## Computed values of density, mean nearest-neighbour distance, formation energy and band gap for crystals of space group Pn-3m

Listed here are 13 crystals of space group Pn-3m together with their density, mean nearest-neighbour distance, formation energy and band gap, each calculated with r2SCAN in the unnamed code.

```
crystal   density (g/cm³)  mean nearest-neighbour distance (Å)  formation energy (eV/atom)  band gap (eV)
Mg3Sb2              3.624                               2.8660                       −0.39          0.806
Hg3As2              9.176                               2.8057                        0.33          0.000
Cd3As2              6.228                               2.7628                       −0.01          0.000
Mg3ZnSi2            2.680                               2.6945                       −0.10          0.000
Mg3As2              3.160                               2.6686                       −0.62          1.247
Mg3P2               2.082                               2.5945                       −0.63          1.400
Pt2SiGe3            9.977                               2.5810                       −0.29          0.000
Zn3As2              5.720                               2.5360                       −0.04          0.000
Al2NiCu5            7.529                               2.4886                       −0.23          0.000
Ag2S                5.245                               2.3355                       −0.08          1.909
Li2S                1.071                               2.2616                       −1.16          3.401
Ag2O                7.151                               2.0597                       −0.15          0.240
Cu2O                6.210                               1.8384                       −0.49          0.794
```

Crystals with a higher density tend to have a smaller band gap. Cu2O and Mg3ZnSi2 run against this tendency. Cu2O has the higher density of the two (6.210 g/cm³ against 2.680 g/cm³), yet its band gap is larger (0.794 eV against 0.000 eV).